## Values of formation energy, volume per atom and lattice parameter c obtained for crystals of space group P6_3/mcm that contain nitrogen

For 6 crystals of space group P6_3/mcm that contain nitrogen, the formation energy, volume per atom and lattice parameter c were calculated with MACE-MPA-0 using MACE 0.3.16, and the results are given in the following table. No calculation was needed for the mean atomic mass, which was derived from the formula of each crystal.

```
crystal  formation energy (eV/atom)  volume per atom (Å³)  mean atomic mass (u)    c (Å)
Ca6GaN5                      -0.847                  17.5                 31.69  12.1947
Nb5N6                        -1.092                  11.3                 49.87  10.4839
Sr6GaN5                      -0.636                  21.3                 55.46  13.0368
Ba6GaN5                      -0.449                  25.4                 80.31  13.9668
Ta5N6                        -1.208                  11.2                 89.89  10.3524
W5N6                         -0.268                  10.3                 91.20  10.6204
```

Crystals with a larger lattice parameter c tended to have a larger volume per atom as well. Compared with Nb5N6, W5N6 had a larger lattice parameter c, 10.6204 Å against 10.4839 Å, and yet a smaller volume per atom, 10.3 Å³ against 11.3 Å³, contrary to the tendency. The lattice parameter c ranged from 10.3524 Å for Ta5N6 to 13.9668 Å for Ba6GaN5.